Crystals of space group R3m, computed density of states near the Fermi level, volume per atom and density

For 9 crystals of space group R3m, the density of states near the Fermi level, volume per atom and density were calculated with PBEsol using SIESTA. The results are collected in the following table. The mean atomic mass is derived from the formula alone and does not come from the calculations.

```
crystal     mean atomic mass (u)  DOS within 0.2 eV of the Fermi level (states/eV per atom)  volume per atom (Å³)  density (g/cm³)
Ga4InSb3N2                 78.70                                                      0.208                22.543             5.80
InAgTeS                    95.59                                                      0.377                22.886             6.94
GaInBi2                   150.63                                                      0.119                35.435             7.06
BaHfCCl                    90.82                                                      0.336                19.822             7.61
HfAgS2                     87.62                                                      0.371                18.456             7.88
AuSbTe2                   143.48                                                      0.566                26.919             8.85
Ag3Au3Sb2                 144.75                                                      0.395                18.889            12.73
WMoC                       97.27                                                      0.491                12.244            13.19
W3Mo4                     133.62                                                      0.779                15.953            13.91
```

There is a general tendency for the density of states near the Fermi level to be higher in crystals whose density is higher. The tendency does not hold for BaHfCCl and InAgTeS. Although the density of BaHfCCl is higher (7.61 g/cm³, compared with 6.94 g/cm³), its density of states near the Fermi level of 0.336 states/eV per atom is lower than the 0.377 states/eV per atom of InAgTeS.